The following table summarizes the change in volume per atom and substitution energy calculated for 20 point defects in crystals that contain tantalum, where every calculation used r2SCAN+rVV10 in the unnamed code.

| crystal | crystal structure | defect | change in volume (%) | substitution energy (eV) |
|---|---|---|---|---|
| TaNbO5 | Pm | N-doped, cell of 28 atoms | −0.057 | 5.3 |
| Ta2O5 | Cmmm | V-doped, cell of 28 atoms | −1.616 | 2.5 |
| TaSe2 | R3m | Sb-doped, cell of 24 atoms | 0.652 | 2.3 |
| TaGaCd2P4 | Pmm2 | Ge-doped, cell of 32 atoms | 0.168 | 1.9 |
| Ta4NbC4 | I4/m | S-doped, cell of 36 atoms | 2.218 | 1.5 |
| TaWSe2S2 | P3m1 | I-doped, cell of 24 atoms | 0.027 | 1.3 |
| Ta2MoTe2Se4 | P3m1 | Sb-doped, cell of 36 atoms | −0.299 | 1.2 |
| TaWMo2S8 | Pmm2 | Cl-doped, cell of 24 atoms | −1.463 | 0.7 |
| Ta | bcc | Cr-doped, cell of 32 atoms | −1.100 | 0.6 |
| Ta3N5 | Cmcm | Zr-doped, cell of 48 atoms | 0.776 | 0.6 |
| Ta2Si | I4/mcm | Ni-doped, cell of 24 atoms | −0.410 | 0.4 |
| ScTaPb2O6 | Pmm2 | Sn-doped, cell of 40 atoms | 0.080 | 0.3 |
| TaMoS4 | P-6m2 | W-doped, +1% biaxial strain in the (0001) plane, cell of 24 atoms | 0.028 | 0.2 |
| TaV2 | cubic Laves | Nb-doped, cell of 24 atoms | 0.127 | 0.2 |
| ScTaO4 | P2/c | Y-doped, cell of 24 atoms | 2.276 | −0.1 |
| Ta2GaC | P6_3/mmc | Zr-doped, cell of 32 atoms | 0.967 | −0.6 |
| TaPd3 | I4/mmm | Ti-doped, cell of 36 atoms | −0.253 | −0.7 |
| ZrHf2Ta3N6 | P3m1 | O-doped, cell of 48 atoms | 0.154 | −0.8 |
| Ta5NbN6 | Cm | Zr-doped, cell of 24 atoms | 1.185 | −1.2 |
| TaMoC2 | P-6m2 | N-doped, cell of 48 atoms | −0.245 | −2.1 |

- Among the crystals in the table, Y-doped ScTaO4 has the largest change in volume per atom (2.276 %), whereas V-doped Ta2O5 has the smallest (−1.616 %).
- In this set of crystals, knowing the change in volume per atom gives little indication of the substitution energy.
- Averaged over the 3 crystals that contain niobium, the change in volume per atom is 1.115 %, compared with −0.008 % for the others.

Energies of the neutral defects are given relative to the pure elements, with which the atoms are exchanged.